### Crystals of space group P-43m: computed lattice parameter a, electronic permittivity and static permittivity

Collected here are the lattice parameter a, electronic permittivity and static permittivity of 6 crystals of space group P-43m, as obtained from r2SCAN+D3(BJ) calculations in the unnamed code.

| crystal | a (Å) | electronic relative permittivity | static relative permittivity |
|---|---|---|---|
| CuBC4N4 | 5.3701 | 3.141 | 3 |
| Na7LiSe4 | 6.6376 | 3.577 | 7 |
| TaCu3Se4 | 5.6051 | 6.831 | 7 |
| ZnBe3Se4 | 5.2632 | 5.791 | 8 |
| Na3Li5Se4 | 6.2726 | 3.802 | 8 |
| Zn3BeSe4 | 5.5095 | 6.170 | 9 |

Of all the entries, Na7LiSe4 reaches the largest lattice parameter a and ZnBe3Se4 the smallest lattice parameter a, at 6.6376 Å and 5.2632 Å respectively. Within this set, the lattice parameter a and the static permittivity do not follow each other in any clear way.